Computed density and maximum zone-centre phonon frequency without LO shift for crystals of space group P-62m

Below are 13 crystals of space group P-62m. For each one the table gives the density and maximum zone-centre phonon frequency without LO shift, as calculated with PET-OMAD-S in UPET.

| crystal | density (g/cm³) | max. phonon at Γ, no LO shift (cm⁻¹) |
|---|---|---|
| YGaSn | 6.8 | 185 |
| YGaGe | 6.3 | 224 |
| SrAs | 4.5 | 224 |
| CaAgAs | 6.0 | 231 |
| Hf3Cu4As2 | 11.5 | 239 |
| Rh5Mo | 12.4 | 242 |
| In3CuTe2S3 | 4.3 | 369 |
| Mg4PCl5 | 2.1 | 380 |
| Hf3As2S3 | 8.2 | 395 |
| Ti3P2S3 | 3.9 | 428 |
| NbMoSi | 7.9 | 453 |
| Hf3S3N2 | 8.9 | 462 |
| ZrTa2N3 | 11.8 | 731 |

No clear pattern connects maximum zone-centre phonon frequency without LO shift with density across the table. The highest maximum zone-centre phonon frequency without LO shift in the table belongs to ZrTa2N3 (731 cm⁻¹). The lowest maximum zone-centre phonon frequency without LO shift belongs to YGaSn (185 cm⁻¹).